Table of electron affinity and band gap for films that contain germanium

Calculations with PBE+D3(BJ), performed in CP2K 2026.2, yield the electron affinity and band gap of the 13 films that contain germanium listed below.

| crystal | crystal structure | film | electron affinity (eV) | band gap (eV) |
|---|---|---|---|---|
| Ge3Br(111) | – | 10 Å, H-capped, Br at the surface | 5.3 | 0.199 |
| SiGeC(010) | Imm2 | 3.4 Å | 3.6 | 0.234 |
| Ge3F(111) | – | 10 Å, H-capped, F at the surface | 7.0 | 0.261 |
| Ge3Cl(111) | – | 10 Å, H-capped, Cl at the surface | 5.6 | 0.326 |
| Ge3H(111) | – | 10 Å, H-capped, H at the surface | 3.9 | 0.506 |
| GeSnPbC(11-20) | R3m | 4.1 Å | 4.1 | 0.551 |
| GeSn(001) | Pmma | 6.3 Å, H-capped | 4.4 | 0.614 |
| Ga2SiGeO7(010) | Cm | 4.1 Å | 5.5 | 0.716 |
| Si2GeC(11-20) | R3m | 3.5 Å | 4.1 | 0.834 |
| Ge3N4(0001) | P6_3/m | 6.2 Å | 5.2 | 1.036 |
| GeSnO4(100) | P-42_1m | 9.2 Å | 6.7 | 1.298 |
| GeO2(0001) | P3_221 | 5.7 Å | 6.3 | 1.943 |
| GeSn3(11-20) | P3m1 | 4.5 Å, H-capped | 3.1 | 2.243 |

Within this table, the electron affinity and the band gap show no clear relation. The 3 crystals that contain oxygen have a mean electron affinity of 6.2 eV. For the remaining crystals the mean is 4.6 eV.

A similar electron affinity does not imply a similar band gap. For Ge3Br(111) and Ge3N4(0001) the electron affinity is 5.3 eV and 5.2 eV, while the band gap is 0.199 eV and 1.036 eV. Of all crystals listed, Ge3F(111) has the largest electron affinity (7.0 eV) and GeSn3(11-20) the smallest (3.1 eV).